**Young's modulus, bulk modulus, longitudinal speed of sound and density calculated for crystals of space group Amm2**

All values of Young's modulus, bulk modulus, longitudinal speed of sound and density in this table come from MACE-MPA-0 calculations performed with MACE on 8 crystals of space group Amm2.

```
crystal        Young's modulus (GPa)  bulk modulus (GPa)  longitudinal speed of sound (km/s)  density (g/cm³)
Ta3W2N5                        398.0                 413                               6.255           15.621
Cu6SbAsSe8                      42.2                  54                               3.684            5.475
Cu4Hg2GeSnSe8                   48.4                  51                               3.494            6.182
In2Ag8AuSb                      43.9                  70                               3.023            9.976
TiAl4Co                        149.2                 120                               6.948            4.080
Be3CoO4                        165.7                 158                               8.114            3.668
AlInAs2                         84.0                  72                               4.473            5.725
Zr2ZnNi2Ge                     158.7                 129                               5.164            7.916
```

There is a general tendency for the bulk modulus to be higher where the longitudinal speed of sound is higher. One deviation concerns Cu6SbAsSe8 and In2Ag8AuSb, where the longitudinal speed of sound is higher for Cu6SbAsSe8 (3.684 km/s, compared with 3.023 km/s for In2Ag8AuSb) but the bulk modulus of Cu6SbAsSe8 (54 GPa) is lower than that of In2Ag8AuSb (70 GPa).